Calculations with rev-vdW-DF2 in VASP 6.6.1 supply the maximum atomic spin moment, energy above the bulk and layer spacing of 10 sheets that contain chromium, and these values make up the table below.

| crystal | form | max. spin moment of an atom (μB) | energy above the bulk (J/m²) | layer spacing (Å) |
|---|---|---|---|---|
| TiCrTe4 | 2 layers | 2.65 | 0.437 | 6.66 |
| Cr2TeSe | 3 layers | 0.37 | 0.424 | 6.42 |
| TiCrS4 | 2 layers | 2.18 | 0.424 | 5.63 |
| CrAsBr | 4 layers | 2.46 | 0.412 | 5.73 |
| CrSbS3 | 3 layers | 2.89 | 0.332 | 9.14 |
| Cr3CoS4Br4 | 2 layers | 2.81 | 0.275 | 7.99 |
| Cr2Br3Cl3 | 2 layers | 2.88 | 0.236 | 5.94 |
| CrBr3 | 2 layers | 2.90 | 0.235 | 6.10 |
| CrClO | 2 layers | 2.83 | 0.227 | 7.77 |
| TiCrCl6 | 2 layers | 2.99 | 0.210 | 5.81 |

In most cases, the crystals whose energy above the bulk is higher are those whose maximum atomic spin moment is smaller. The tendency does not hold in every case. Compare CrSbS3 and CrClO: the former has the higher energy above the bulk (0.332 J/m² against 0.227 J/m²), but its maximum atomic spin moment is larger (2.89 μB against 2.83 μB). Of the crystals in the table, TiCrTe4 has the highest energy above the bulk, at 0.437 J/m², and TiCrCl6 the lowest, at 0.210 J/m². Averaged over the 3 crystals that contain chlorine, the energy above the bulk is 0.224 J/m². For the remaining crystals the mean is 0.363 J/m².